Calculated with PET-OMat-S in UPET 0.3.1: Poisson's ratio, Young's modulus and longitudinal speed of sound of 14 crystals that contain silicon.

```json
[
  {"crystal": "NiIr2RuSi8", "structure": "Cm", "Poisson's ratio": 0.393, "Young's modulus (GPa)": 107.84, "longitudinal speed of sound (km/s)": 5.6},
  {"crystal": "SiGe2Sn3C2", "structure": "Cmm2", "Poisson's ratio": 0.392, "Young's modulus (GPa)": 46.26, "longitudinal speed of sound (km/s)": 4.1},
  {"crystal": "TaNi6Ir2Si3", "structure": "Pm", "Poisson's ratio": 0.378, "Young's modulus (GPa)": 155.09, "longitudinal speed of sound (km/s)": 5.1},
  {"crystal": "CoPdRuSi6", "structure": "P3m1", "Poisson's ratio": 0.373, "Young's modulus (GPa)": 111.22, "longitudinal speed of sound (km/s)": 6.1},
  {"crystal": "Pd4SiGe", "structure": "P4/mmm", "Poisson's ratio": 0.368, "Young's modulus (GPa)": 111.14, "longitudinal speed of sound (km/s)": 4.7},
  {"crystal": "CoIrSi4", "structure": "P4/mmm", "Poisson's ratio": 0.362, "Young's modulus (GPa)": 138.96, "longitudinal speed of sound (km/s)": 5.8},
  {"crystal": "Si3Pb2", "structure": "C2/m", "Poisson's ratio": 0.286, "Young's modulus (GPa)": 63.30, "longitudinal speed of sound (km/s)": 3.7},
  {"crystal": "ZrHf4Ti2IrSi8", "structure": "Pm", "Poisson's ratio": 0.285, "Young's modulus (GPa)": 194.12, "longitudinal speed of sound (km/s)": 5.5},
  {"crystal": "HfCoIr2Si4", "structure": "Pm", "Poisson's ratio": 0.281, "Young's modulus (GPa)": 177.49, "longitudinal speed of sound (km/s)": 4.7},
  {"crystal": "Hf3Si3N8", "structure": "R-3m", "Poisson's ratio": 0.256, "Young's modulus (GPa)": 337.35, "longitudinal speed of sound (km/s)": 7.2},
  {"crystal": "SiGe4Sn5", "structure": "Cm", "Poisson's ratio": 0.238, "Young's modulus (GPa)": 71.06, "longitudinal speed of sound (km/s)": 4.0},
  {"crystal": "Na2CoSiO4", "structure": "C2/m", "Poisson's ratio": 0.223, "Young's modulus (GPa)": 200.83, "longitudinal speed of sound (km/s)": 7.5},
  {"crystal": "TiNbSi4", "structure": "F222", "Poisson's ratio": 0.203, "Young's modulus (GPa)": 279.67, "longitudinal speed of sound (km/s)": 8.0},
  {"crystal": "TaW2Si6", "structure": "C2/m", "Poisson's ratio": 0.201, "Young's modulus (GPa)": 361.56, "longitudinal speed of sound (km/s)": 6.5}
]
```

Sorting by Poisson's ratio brings out an inverse trend. A higher Poisson's ratio generally means a lower Young's modulus. Against the trend, TaNi6Ir2Si3 has a higher Poisson's ratio than SiGe4Sn5, 0.378 against 0.238, and a Young's modulus that is higher, 155.09 GPa against 71.06 GPa. The same break shows for CoPdRuSi6 against Si3Pb2. With the higher Poisson's ratio, 0.373 against 0.286, CoPdRuSi6 still has a Young's modulus that is higher, 111.22 GPa against 63.30 GPa. The Poisson's ratio ranges from 0.201 for TaW2Si6 to 0.393 for NiIr2RuSi8. Si3Pb2 and ZrHf4Ti2IrSi8 have nearly the same Poisson's ratio, 0.286 and 0.285. Their Young's modulus differs clearly: 63.30 GPa against 194.12 GPa.

Some of these crystals exist only on paper. Calculations like these cannot tell which of them can be made.